Mean nearest-neighbour distance and density of crystals of space group P-43m, a worked exercise

We begin with a table of 6 crystals of space group P-43m, giving the mean nearest-neighbour distance and density of each as calculated with revPBE+D3(BJ) in the program SIESTA 5.4.2.

| crystal | mean nearest-neighbour distance (Å) | density (g/cm³) |
|---|---|---|
| In4Sb3P | 2.690 | 5.48 |
| In4SbP3 | 2.603 | 5.04 |
| In4As3P | 2.601 | 5.34 |
| Mg3CdSe4 | 2.570 | 3.94 |
| In4AsP3 | 2.569 | 4.95 |
| Mg3CdS4 | 2.446 | 2.85 |

Crystals with a higher density tend, on the whole, to have a larger mean nearest-neighbour distance as well. Compare In4As3P with In4SbP3. The density of In4As3P is higher (5.34 g/cm³ against 5.04 g/cm³), while its mean nearest-neighbour distance is smaller (2.601 Å against 2.603 Å).